The table lists the density of states near the Fermi level and net spin moment per atom of 10 crystals that contain gold. All values were calculated with LDA in GPAW. All structures had been relaxed with PBEsol first. That is a different method from the one used here.

\begin{tabular}{lrr}
\hline
crystal & DOS within 0.2 eV of the Fermi level (states/eV per atom) & net moment per atom (μB) \\
\hline
TiAu2 (I4/mmm) & 0.71 & 0.00 \\
MnAuP (P-62m) & 0.76 & 1.04 \\
Fe2Co3Au3 (P4mm) & 0.80 & 1.29 \\
In2CoAu4Sn (Pmm2) & 0.84 & 0.22 \\
InCoAu (P6\_3/mmc) & 0.90 & 0.12 \\
GaFe2Au (Heusler) & 0.98 & 1.06 \\
ZnCo3Au3Pd (P4mm) & 1.09 & 0.67 \\
NiAu (C2/m) & 1.22 & 0.15 \\
NiAuPd2 (P3m1) & 1.50 & 0.28 \\
CeAu2Si2 (I4/mmm) & 1.88 & 0.13 \\
\hline
\end{tabular}

No clear tendency connects the net spin moment per atom with the density of states near the Fermi level in these crystals. The density of states near the Fermi level ranges from 0.71 states/eV per atom for TiAu2 to 1.88 states/eV per atom for CeAu2Si2.